**Crystals that contain antimony: volume per atom and density**

This table holds calculated volume per atom and density for 20 crystals that contain antimony. The method was PBE+D3(BJ), run in VASP 6.6.1. Unlike the other values, the mean atomic mass is simply worked out from the formula.

| crystal | structure | mean atomic mass (u) | volume per atom (Å³) | density (g/cm³) |
|---|---|---|---|---|
| Si8GeSb3S2 | P1 | 52 | 21.41 | 4.0 |
| Sb2O3 | Fd-3m | 58 | 16.83 | 5.8 |
| Mg3Sb2 | P-3m1 | 63 | 25.28 | 4.2 |
| MgSb | rock salt | 73 | 24.92 | 4.9 |
| Ga3Sb | I4/mmm | 83 | 20.87 | 6.6 |
| LiSb2 | R-3m | 83 | 23.50 | 5.9 |
| NiSb | NiAs type | 90 | 16.96 | 8.8 |
| SrCu2Sb2 | P4/nmm | 92 | 21.87 | 7.0 |
| SbAs | R3m | 98 | 24.97 | 6.5 |
| YSb | rock salt | 105 | 28.74 | 6.1 |
| Mo3Sb7 | Im-3m | 114 | 21.67 | 8.7 |
| Ge2Sb2Te5 | P-3m1 | 114 | 29.10 | 6.5 |
| InSb | P4/nmm | 118 | 27.21 | 7.2 |
| InSb | R-3m | 118 | 27.60 | 7.1 |
| InSb3 | Fm-3m | 120 | 25.87 | 7.7 |
| InSb3 | P4bm | 120 | 26.51 | 7.5 |
| LaAgSb2 | P4/nmm | 123 | 25.59 | 8.0 |
| BiSb2 | R-3m | 151 | 30.22 | 8.3 |
| BiSb | C2 | 165 | 32.49 | 8.5 |
| Bi7Sb | R3m | 198 | 34.04 | 9.7 |

Compare the mean atomic mass with the volume per atom. In most cases the crystal whose mean atomic mass is higher also has the larger volume per atom. LaAgSb2 is an exception. Its mean atomic mass is higher than that of Ge2Sb2Te5 (123 u against 114 u). Yet its volume per atom is smaller: 25.59 Å³ against 29.10 Å³. Mo3Sb7 and Mg3Sb2 also break the pattern. Mo3Sb7 has the higher mean atomic mass, at 114 u against 63 u. Yet its volume per atom is smaller: 21.67 Å³ against 25.28 Å³.